### Tabulated surface energy, band gap and ionisation energy for films with (110) faces that contain selenium

For 9 films with (110) faces that contain selenium, the surface energy, band gap and ionisation energy were calculated with PBEsol in GPAW, and the results are collected in the following table.

```
crystal,crystal structure,film,surface energy (J/m²),band gap (eV),ionisation energy (eV)
Sn4Pb2Te3Se3(110),P2/m,3.8 Å,0.488,0.247,4.4
GaCuSe2(110),I-42d,5.9 Å,0.404,0.585,5.3
Cu4SeO(110),P-43m,6.6 Å,0.414,0.595,5.2
Pb4Se3S(110),P4/mmm,9.1 Å,0.300,0.619,4.4
Hg2TeSe(110),Pmc2_1,7.7 Å,0.146,0.647,5.1
Sn2SeS3(110),Imm2,10.5 Å,0.354,0.652,5.9
Cd3SeS2(110),Cmc2_1,18.8 Å,0.358,1.295,5.9
PbSe(110),rock salt,4.3 Å,0.270,1.508,4.8
NaLiAl2Se4(110),C222_1,13.2 Å,0.300,2.399,5.5
```

As a rule, though not without exceptions, the crystals with the higher surface energies are those with the smaller band gaps. An exception is provided by Cd3SeS2(110) and Pb4Se3S(110). The surface energy is higher for Cd3SeS2(110), at 0.358 J/m² compared with 0.300 J/m², yet the band gap of Cd3SeS2(110) is larger, at 1.295 eV compared with 0.619 eV. The band gap ranges from 0.247 eV for Sn4Pb2Te3Se3(110) to 2.399 eV for NaLiAl2Se4(110).